# Electron affinity, minimum direct gap and ionisation energy across films that contain magnesium

We calculate the electron affinity, minimum direct gap and ionisation energy of 14 films that contain magnesium with revPBE, using GPAW 26.7.0, and collect the results in the table below. Before these calculations, the crystal structures are relaxed with PBE.

| crystal | crystal structure | film | electron affinity (eV) | minimum direct gap (eV) | ionisation energy (eV) |
|---|---|---|---|---|---|
| MgSiO3(100) | C2/m | 18.8 Å | 3.06 | 4.67 | 7.6 |
| Mg3ZnO4(100) | I4/mmm | 10.7 Å | 2.24 | 2.87 | 4.6 |
| MgZn4S5(11-20) | – | 8 Å, S at the surface | 3.40 | 2.75 | 6.1 |
| Mg2Zn8Se5S5(11-20) | – | 8 Å, Se at the surface | 3.39 | 2.55 | 5.9 |
| Mg2Zn8Te5S5(11-20) | – | 8 Å, Te at the surface | 3.13 | 2.40 | 5.5 |
| MgSiN2(100) | Pna2_1 | 13.3 Å | 2.39 | 2.34 | 4.6 |
| MgPbSeS(11-20) | R3m | 8.1 Å | 3.08 | 2.14 | 5.1 |
| MgZnO2(11-20) | P3m1 | 9.9 Å | 3.46 | 2.13 | 5.6 |
| SrMgS2(001) | – | 12 Å, Mg at the surface | 4.03 | 2.01 | 5.9 |
| MgHgS2(11-20) | R3m | 6.2 Å | 4.00 | 1.90 | 5.8 |
| Mg2Zn8S5O5(11-20) | – | 8 Å, O at the surface | 3.62 | 1.82 | 5.4 |
| MgCd2Se3(10-10) | P6_3mc | 7.5 Å | 4.06 | 1.73 | 5.8 |
| MgSnBi2(11-20) | R3m | 4.8 Å | 3.77 | 0.73 | 4.4 |
| Mg2Sn(111) | antifluorite | 3.9 Å | 3.44 | 0.64 | 3.7 |

The minimum direct gap and the electron affinity run in opposite directions, with a larger minimum direct gap generally going with a smaller electron affinity. The tendency does not hold for SrMgS2(001) and Mg2Sn(111). With a minimum direct gap of 2.01 eV, SrMgS2(001) exceeds Mg2Sn(111) (0.64 eV) in this respect, but its electron affinity of 4.03 eV is larger than that of Mg2Sn(111), which is 3.44 eV. Another exception involves MgZn4S5(11-20) and MgSiN2(100). The minimum direct gap of MgZn4S5(11-20) is larger, at 2.75 eV compared with 2.34 eV, but its electron affinity of 3.40 eV is larger than the 2.39 eV of MgSiN2(100).